Table of density of states near the Fermi level and work function for films with (010) faces that contain silicon

Each of the 12 films with (010) faces that contain silicon in the table was calculated with PBE in Quantum ESPRESSO, and the columns give the resulting density of states near the Fermi level and work function. A prior relaxation with PBEsol provided the crystal structures for these calculations.

| crystal | crystal structure | film | DOS within 0.2 eV of the Fermi level (states/eV per atom) | work function (eV) |
|---|---|---|---|---|
| HfTiSi4(010) | Amm2 | 3.6 Å | 1.13 | 4.58 |
| TiSi(010) | – | 8 Å, Ti at the surface | 0.85 | 3.58 |
| ZrTiSi2(010) | – | 8 Å, Zr at the surface | 0.73 | 3.30 |
| HfPtSi2(010) | Pmc2_1 | 6.8 Å | 0.68 | 3.39 |
| TiSi2(010) | Fddd | 8.2 Å | 0.54 | 4.51 |
| HfTiSi2(010) | Pmn2_1 | 6.6 Å | 0.51 | 2.91 |
| Sc2Pt3Si2(010) | – | 9 Å, Sc at the surface | 0.48 | 3.75 |
| PtIrSi2(010) | P2_1/m | 7.1 Å | 0.44 | 4.84 |
| PdSi(010) | Pnma | 8.6 Å | 0.41 | 4.69 |
| PtSi(010) | Pnma | 9.0 Å | 0.36 | 4.97 |
| NiSi(010) | – | 10 Å, Ni at the surface | 0.35 | 4.88 |
| Ni2PtSi3(010) | – | 10 Å, Pt at the surface | 0.28 | 4.97 |

- The highest density of states near the Fermi level in the table belongs to HfTiSi4(010) (1.13 states/eV per atom), the lowest to Ni2PtSi3(010) (0.28 states/eV per atom).
- The density of states near the Fermi level generally runs against the work function: a larger work function mostly comes with a lower density of states near the Fermi level.
- The tendency does not hold for HfTiSi4(010) and HfTiSi2(010). With 4.58 eV against 2.91 eV, HfTiSi4(010) leads in work function, while its density of states near the Fermi level of 1.13 states/eV per atom is higher than the 0.51 states/eV per atom of HfTiSi2(010).
- For the 5 crystals that contain titanium, the mean density of states near the Fermi level comes to 0.75 states/eV per atom. The remaining crystals average 0.43 states/eV per atom.
- In work function, HfTiSi4(010) and TiSi2(010) are close, at 4.58 eV and 4.51 eV, yet in density of states near the Fermi level they are well apart, at 1.13 states/eV per atom and 0.54 states/eV per atom.